### Calculated distance to the site's neighbours and substitution energy of point defects in crystals that contain hafnium

Each of the 13 point defects in crystals that contain hafnium in the table has its distance to the site's neighbours and substitution energy from a calculation with LDA, run in VASP.

| crystal | crystal structure | defect | mean distance to neighbours (Å) | substitution energy (eV) |
|---|---|---|---|---|
| HfSeS | P3m1 | Bi-doped, +1.5% biaxial strain in the (0001) plane, cell of 27 atoms | 2.935 | 3.220 |
| HfSiS | P4/nmm | Pb-doped, −1% biaxial strain in the (001) plane, cell of 24 atoms | 2.834 | 5.207 |
| MgHfP2 | R-3m | Se-doped, cell of 28 atoms | 2.727 | -0.901 |
| ZrHf2TiSi8 | Pm | Ga-doped, cell of 24 atoms | 2.679 | 0.075 |
| HfNiSn | half-Heusler | Sb-doped, cell of 24 atoms | 2.574 | -0.032 |
| HfTaPtSe6 | – | S-doped, sheet, cell of 27 atoms | 2.448 | -0.578 |
| ZrHfS4 | P-3m1 | Al-doped, cell of 24 atoms | 2.426 | 3.021 |
| HfC | rock salt | Sc-doped, cell of 32 atoms | 2.306 | 1.104 |
| HfTaC2 | P4/mmm | B-doped, cell of 32 atoms | 2.264 | 0.338 |
| HfNbCN | R3m | Mo-doped, cell of 28 atoms | 2.225 | 2.717 |
| HfTiN2 | P4/mmm | Sn-doped, cell of 32 atoms | 2.195 | 6.342 |
| HfGeO4 | Cmmm | In-doped, cell of 24 atoms | 2.140 | 1.861 |
| HfTi2CN2 | P-3m1 | V-doped, cell of 24 atoms | 2.134 | 1.324 |

Of all entries, Bi-doped HfSeS shows the largest distance to the site's neighbours and V-doped HfTi2CN2 the smallest distance to the site's neighbours. No clear connection between the substitution energy and the distance to the site's neighbours appears among these crystals. Neutral defects only. The reference for exchanged atoms is the pure elements.